# Calculated values: minimum optical phonon frequency and elastic constant C11 of crystals that contain sulfur

Below are 7 crystals that contain sulfur with their minimum optical phonon frequency and elastic constant C11. The values come from calculations with PBEsol, run in GPAW. The mean atomic mass was not calculated with the other values. It is taken from the formula.

| crystal | structure | min. optical phonon at Γ (cm⁻¹) | C11 (GPa) | mean atomic mass (u) |
|---|---|---|---|---|
| Hg3Te2S | I-4m2 | 16 | 72.19 | 148 |
| Pb4TeSeS2 | P3m1 | 24 | 48.94 | 137 |
| Pb3SeS2 | P-3m1 | 45 | 98.96 | 127 |
| Zn2HgTeS2 | P3m1 | 15 | 83.05 | 87 |
| ScAgS2 | R-3m | 46 | 147.54 | 54 |
| Mg3HgS4 | P-4m2 | 39 | 88.63 | 50 |
| YNbSN2 | P-6m2 | 74 | 253.53 | 48 |

Of these crystals, YNbSN2 has the highest elastic constant C11, at 253.53 GPa. Pb4TeSeS2 has the lowest elastic constant C11, at 48.94 GPa. Most pairs of crystals follow one pattern. The one with the higher minimum optical phonon frequency also has the higher elastic constant C11. Not every pair fits. For Pb4TeSeS2 the minimum optical phonon frequency is 24 cm⁻¹, for Zn2HgTeS2 it is 15 cm⁻¹, so Pb4TeSeS2 has the higher minimum optical phonon frequency. Its elastic constant C11, 48.94 GPa, is still lower than that of Zn2HgTeS2, 83.05 GPa. The mean elastic constant C11 is 68.06 GPa for the 3 crystals that contain tellurium and 147.16 GPa for the rest.

These calculations do not tell whether each crystal can be made. Some of them exist only on paper.